We calculated the change in volume per atom and maximum gap near the Fermi level of 9 point defects in crystals that contain lanthanum. The method was PBEsol, and the program was GPAW 26.7.0. The results are in the table.

| crystal | crystal structure | defect | change in volume (%) | max. gap near the Fermi level (eV) |
|---|---|---|---|---|
| KLaO2 | R-3m | 25% Zr | −6.571 | 2.949 |
| LaCuO2 | R-3m | Y-doped, cell of 32 atoms | −1.957 | 2.369 |
| La2SO2 | P-3m1 | Cd-doped, cell of 30 atoms | −0.687 | 2.886 |
| LaPtSb | half-Heusler | Sn-doped, cell of 24 atoms | 0.338 | 0.349 |
| CsLaS2 | R-3m | P-doped, cell of 28 atoms | 0.585 | 1.477 |
| LaNbSi2O8 | I-4m2 | Ge-doped, cell of 48 atoms | 1.067 | 2.362 |
| La2O3 | P-3m1 | P-doped, +1.5% biaxial strain in the (0001) plane, cell of 30 atoms | 3.541 | 2.258 |
| Ba2LaNbO6 | C2/m | 8.33% Cl | 5.631 | 3.170 |
| LaLuO3 | Pnma | 8.33% Cl | 6.813 | 3.737 |

Of all the crystals, LaLuO3 with 8.33% Cl reached the largest maximum gap near the Fermi level: 3.737 eV. Sn-doped LaPtSb had the smallest maximum gap near the Fermi level: 0.349 eV. No clear pattern connected maximum gap near the Fermi level with change in volume per atom among these crystals.